Poisson's ratio, bulk modulus and Young's modulus of crystals that contain rubidium

The Poisson's ratio, bulk modulus and Young's modulus of 15 crystals that contain rubidium are collected here. Each value is the result of a calculation with MACE-MPA-0 in MACE 0.3.16.

```json
[
  {"crystal": "RbAu3Se2 (P-3m1)", "Poisson's ratio": 0.3192, "bulk modulus (GPa)": 8.85, "Young's modulus (GPa)": 9.61},
  {"crystal": "RbKTe3 (Cmc2_1)", "Poisson's ratio": 0.3021, "bulk modulus (GPa)": 12.62, "Young's modulus (GPa)": 14.98},
  {"crystal": "RbCuAgBr4 (P4_2/mmc)", "Poisson's ratio": 0.2832, "bulk modulus (GPa)": 15.66, "Young's modulus (GPa)": 20.38},
  {"crystal": "CsRb5Br2O2 (I4/mmm)", "Poisson's ratio": 0.2591, "bulk modulus (GPa)": 19.08, "Young's modulus (GPa)": 27.58},
  {"crystal": "Rb2PtH4 (I4/mmm)", "Poisson's ratio": 0.3275, "bulk modulus (GPa)": 19.91, "Young's modulus (GPa)": 20.61},
  {"crystal": "RbInS2 (I4/mcm)", "Poisson's ratio": 0.2735, "bulk modulus (GPa)": 21.90, "Young's modulus (GPa)": 29.77},
  {"crystal": "RbF (rock salt)", "Poisson's ratio": 0.2665, "bulk modulus (GPa)": 23.15, "Young's modulus (GPa)": 32.44},
  {"crystal": "RbLi2Sb (Heusler)", "Poisson's ratio": 0.3581, "bulk modulus (GPa)": 26.93, "Young's modulus (GPa)": 22.93},
  {"crystal": "Rb8SiGeO8 (P1)", "Poisson's ratio": 0.4009, "bulk modulus (GPa)": 32.66, "Young's modulus (GPa)": 19.42},
  {"crystal": "RbF (CsCl type)", "Poisson's ratio": 0.3492, "bulk modulus (GPa)": 35.92, "Young's modulus (GPa)": 32.50},
  {"crystal": "RbLiNb2O6 (R3)", "Poisson's ratio": 0.3151, "bulk modulus (GPa)": 43.44, "Young's modulus (GPa)": 48.20},
  {"crystal": "RbBiO2 (R-3m)", "Poisson's ratio": 0.2737, "bulk modulus (GPa)": 64.60, "Young's modulus (GPa)": 87.71},
  {"crystal": "RbLiTa2O6 (Pmm2)", "Poisson's ratio": 0.2473, "bulk modulus (GPa)": 124.39, "Young's modulus (GPa)": 188.58},
  {"crystal": "RbKSb2O6 (P4/mmm)", "Poisson's ratio": 0.1995, "bulk modulus (GPa)": 126.26, "Young's modulus (GPa)": 227.66},
  {"crystal": "Rb2TaNbO6 (P4/mmm)", "Poisson's ratio": 0.2268, "bulk modulus (GPa)": 168.90, "Young's modulus (GPa)": 276.88}
]
```

- The Young's modulus is highest for Rb2TaNbO6, at 276.88 GPa, and lowest for RbAu3Se2, at 9.61 GPa.
- Where the bulk modulus is higher, the Young's modulus is mostly higher too.
- Compare Rb8SiGeO8 with CsRb5Br2O2. With 32.66 GPa against 19.08 GPa, Rb8SiGeO8 has the higher bulk modulus. Its Young's modulus, however, is lower, at 19.42 GPa against 27.58 GPa.
- Likewise, RbLi2Sb has a higher bulk modulus than RbInS2 (26.93 GPa against 21.90 GPa), while its Young's modulus is lower (22.93 GPa against 29.77 GPa).
- Crystals that contain oxygen, 7 in all, average 125.15 GPa in Young's modulus, against 22.90 GPa for the rest.

These results say nothing about whether each crystal can actually be made. Some are known only from calculations.